We calculated elastic constant C12, formation energy and elastic constant C44 for 13 crystals of two elements with PET-OMAD-S. UPET was used for all runs. The results are listed below.

```
crystal     structure  C12 (GPa)  formation energy (eV/atom)  C44 (GPa)
AlPt            P2_13        132                       −1.04       67.1
Ta3C2             R3m        130                       −0.60       46.5
VC          rock salt        132                       −0.54      150.1
Pt2Sb3       P6_3/mmc        112                       −0.33       16.9
Zn7Pt3          Im-3m         74                       −0.25        4.3
In2Au    antifluorite         59                       −0.24       16.7
Ta2Mo       CdI2 type        163                       −0.10       75.8
NbRe2       CdI2 type        238                       −0.03       85.4
Ge9Sn             R3m         35                        0.03       29.5
Nb8In          I4/mmm        136                        0.03       26.4
Te3Se5          Pm-3m         39                        0.05       10.3
TiCu             P3m1        133                        0.06       37.7
SiGe2        fluorite         56                        0.32        2.6
```

The elastic constant C12 ranges from 35 GPa for Ge9Sn to 238 GPa for NbRe2. A higher elastic constant C12 tends to go with a higher elastic constant C44. This is a tendency, not a strict rule. An exception: Zn7Pt3 has a higher elastic constant C12 than Ge9Sn (74 GPa against 35 GPa), yet its elastic constant C44 of 4.3 GPa is lower than the 29.5 GPa of Ge9Sn. The elastic constant C12 is 130 GPa for Ta3C2 and 132 GPa for VC, almost equal. The elastic constant C44, however, is 46.5 GPa and 150.1 GPa.